For this exercise I calculated the band gaps of 9 crystals of space group P4mm with rVV10, running VASP, and collected the results in the table below. Before these calculations, I relaxed the crystal structures with a different method, r2SCAN. The formula alone fixes the mean atomic mass, so this column does not depend on the calculations.

\begin{tabular}{lrr}
\hline
crystal & band gap (eV) & mean atomic mass (u) \\
\hline
SrZrO3 & 3.4 & 45.4 \\
PbZrO3 & 2.1 & 69.3 \\
CaTi2PbO6 & 2.0 & 43.9 \\
ZrGeO3 & 1.4 & 42.4 \\
LaAg2BiSe2O2 & 0.3 & 94.2 \\
BaPd2BiAs & 0.0 & 126.8 \\
LaInAg2Se2O2 & 0.0 & 82.4 \\
AlAuTeSe & 0.0 & 107.6 \\
LaAg2SbSe2O2 & 0.0 & 83.3 \\
\hline
\end{tabular}

- A mean band gap of 2.3 eV holds for the 3 crystals that contain zirconium, and one of 0.4 eV for all others.
- In most cases, the crystals whose band gap is larger are those whose mean atomic mass is lower.
- Compare SrZrO3 with ZrGeO3: with band gap values of 3.4 eV and 1.4 eV, the band gap of SrZrO3 is larger. Its mean atomic mass, however, is higher, at 45.4 u against 42.4 u.